# Calculated Poisson's ratio, density, shear modulus and transverse speed of sound of crystals that contain zinc

For 10 crystals that contain zinc, the Poisson's ratio, density, shear modulus and transverse speed of sound were computed with r2SCAN using GPAW, and the results are given in the table.

| crystal | structure | Poisson's ratio | density (g/cm³) | shear modulus (GPa) | transverse speed of sound (km/s) |
|---|---|---|---|---|---|
| ZnIr | CsCl type | 0.3232 | 15.74 | 89.9 | 2.4 |
| NbZn3 | Cu3Au type | 0.2538 | 8.07 | 79.7 | 3.1 |
| HfZn2 | cubic Laves | 0.2622 | 10.60 | 68.6 | 2.5 |
| HfZn3AlGa2 | C2/m | 0.2520 | 7.21 | 53.5 | 2.7 |
| TiZn3 | Cu3Au type | 0.3150 | 6.92 | 47.7 | 2.6 |
| ZnGeAs2 | P-4m2 | 0.2547 | 5.32 | 41.6 | 2.8 |
| Zn4SeS3 | P-43m | 0.3014 | 4.50 | 35.0 | 2.8 |
| ZnSe | zinc blende | 0.2977 | 5.30 | 30.8 | 2.4 |
| ZnCdSe2 | P-4m2 | 0.3371 | 5.46 | 21.2 | 2.0 |
| ZnCd3Te3S | Amm2 | 0.3383 | 5.52 | 16.2 | 1.7 |

At 15.74 g/cm³, ZnIr has the highest density in the table, and Zn4SeS3, at 4.50 g/cm³, has the lowest. There is a general tendency for the shear modulus to be higher when the density is higher.

The tendency does not hold for ZnCd3Te3S and Zn4SeS3: ZnCd3Te3S has the higher density of the two, 5.52 g/cm³ against 4.50 g/cm³, but its shear modulus, 16.2 GPa, is lower than that of Zn4SeS3, 35.0 GPa. For the 3 crystals that contain selenium, the mean density comes to 5.09 g/cm³, whereas the other crystals average 8.48 g/cm³.